### Table: distance to the site's neighbours and change in volume per atom of point defects in crystals that contain ruthenium

For 6 point defects in crystals that contain ruthenium, the distance to the site's neighbours and change in volume per atom were calculated with GFN1-xTB using tblite, and the results are collected in the table below.

```
crystal,crystal structure,defect,mean distance to neighbours (Å),change in volume (%)
Ru,hcp,6.25% Ag,2.777,1.92
Ru2O3,C2/c,4.17% F,2.285,1.52
IrRu3O8,R-3,"F-doped, cell of 24 atoms",2.155,1.22
RhRu9,P-6m2,2.78% Pd,2.743,0.41
TiRu3O8,Cmmm,"N-doped, cell of 24 atoms",1.867,0.36
RuO2,Pa-3,"N-doped, cell of 48 atoms",1.915,0.24
```

If the crystals are compared in pairs, the one with the larger distance to the site's neighbours usually also has the larger change in volume per atom. RhRu9 with 2.78% Pd and Ru2O3 with 4.17% F go against this tendency. The distance to the site's neighbours is larger for RhRu9 with 2.78% Pd (2.743 Å) than for Ru2O3 with 4.17% F (2.285 Å), whereas the change in volume per atom of RhRu9 with 2.78% Pd, 0.41 %, is smaller than that of Ru2O3 with 4.17% F, 1.52 %. The largest change in volume per atom here is that of Ru with 6.25% Ag, 1.92 %, and the smallest is found for N-doped RuO2, 0.24 %.